**Overview of maximum atomic orbital moment and gap between filled and empty levels for point defects in crystals that contain silicon**

For 7 point defects in crystals that contain silicon, the table lists maximum atomic orbital moment and gap between filled and empty levels. These are calculated values, obtained with PBEsol+SOC in VASP. The crystal structures themselves come from an earlier relaxation with r2SCAN.

| crystal | crystal structure | defect | max. orbital moment of an atom (μB) | gap between filled and empty levels (eV) |
|---|---|---|---|---|
| ZnSiO3 | R-3 | Au-doped, cell of 40 atoms | 0.214 | 0.00 |
| Y2Si2O7 | C2/m | Hf-doped, cell of 33 atoms | 0.139 | 0.00 |
| BaSi2 | Pnma | Mn-doped, cell of 24 atoms | 0.012 | 0.00 |
| HfSiO4 | I4_1/amd | 25% Na | 0.003 | 0.00 |
| Si2SnN4 | Cc | Sn vacancy, cell of 27 atoms | 0.003 | 0.03 |
| SiO2 | rutile | 25% Na | 0.003 | 0.00 |
| Si | diamond | Mo-doped, cell of 54 atoms | 0.002 | 0.22 |

The maximum atomic orbital moment is largest for Au-doped ZnSiO3, at 0.214 μB, and smallest for Mo-doped Si, at 0.002 μB. There is a general tendency for the maximum atomic orbital moment to be smaller where the gap between filled and empty levels is larger. The mean maximum atomic orbital moment is 0.090 μB for the 4 crystals that contain oxygen and 0.006 μB for all the others.